We calculated the density and lattice parameter a for 19 crystals with the zinc-blende structure with RPBE in the unnamed code, and the results are listed below. Unlike the other columns, the mean atomic mass is not calculated from the crystal structure but from the formula alone.

```
crystal,mean atomic mass (u),density (g/cm³),a (Å)
HgTe,164.1,7.063,6.758
CdTe,120.0,5.247,6.723
SnS,75.4,3.468,6.610
HgSe,139.8,7.238,6.354
GaSb,95.7,5.124,6.285
CuI,95.2,5.326,6.193
InP,72.9,4.441,6.019
ZnSe,72.2,4.894,5.808
GaAs,72.3,4.916,5.803
AlAs,51.0,3.521,5.771
BeTe,68.3,4.858,5.716
GaP,50.3,3.903,5.554
ZnS,48.7,3.865,5.512
BeSe,44.0,4.099,5.224
MnS,43.5,4.557,5.024
BAs,42.9,5.020,4.841
GaN,41.9,5.779,4.583
AlN,20.5,3.134,4.429
SiC,20.0,3.123,4.402
```

The lattice parameter a runs from 4.402 Å for SiC up to 6.758 Å for HgTe. There is a tendency here: a larger lattice parameter a usually goes along with a higher mean atomic mass. The trend is not followed by SnS and GaSb. The lattice parameter a of SnS is larger (6.610 Å, against 6.285 Å for GaSb), while the mean atomic mass of SnS, at 75.4 u, is lower than the 95.7 u of GaSb. For BAs 4.841 Å, AlAs 5.771 Å, GaAs 5.803 Å, where one element moves down its group and the rest stays the same, the lattice parameter a grows from each crystal to the next. The crystals that contain tellurium, 3 in all, have a mean lattice parameter a of 6.399 Å, while the other crystals have a mean of 5.526 Å. With RPBE, calculated volumes are usually slightly too large, so the densities come out slightly too low.